6 crystals that contain iodine with their maximum zone-centre phonon frequency without LO shift, Young's modulus and minimum optical phonon frequency, calculated with PBE in ABINIT.

| crystal | structure | max. phonon at Γ, no LO shift (cm⁻¹) | Young's modulus (GPa) | min. optical phonon at Γ (cm⁻¹) |
|---|---|---|---|---|
| CsKICl | R3m | 110.0 | 14 | 48.6 |
| Na3I2Cl | P-3m1 | 185.0 | 24 | 42.3 |
| Cs2IBr | P4/mmm | 72.7 | 14 | 29.4 |
| ScSnSe2I | I-4m2 | 237.9 | 32 | 26.2 |
| CsRbICl | P4mm | 88.9 | 11 | 25.0 |
| CsBaI3 | cubic perovskite | 113.4 | 12 | -25.5 |

- ScSnSe2I tops the table in Young's modulus with 32 GPa, and CsRbICl comes last with 11 GPa.
- Maximum zone-centre phonon frequency without LO shift and Young's modulus tend to rise together in this table.
- Against the trend, CsBaI3 has a higher maximum zone-centre phonon frequency without LO shift than Cs2IBr, 113.4 cm⁻¹ against 72.7 cm⁻¹, while its Young's modulus of 12 GPa is lower than the 14 GPa of Cs2IBr.

The phonon frequencies include negative values. These mark imaginary modes, so the structure is not stable in this form.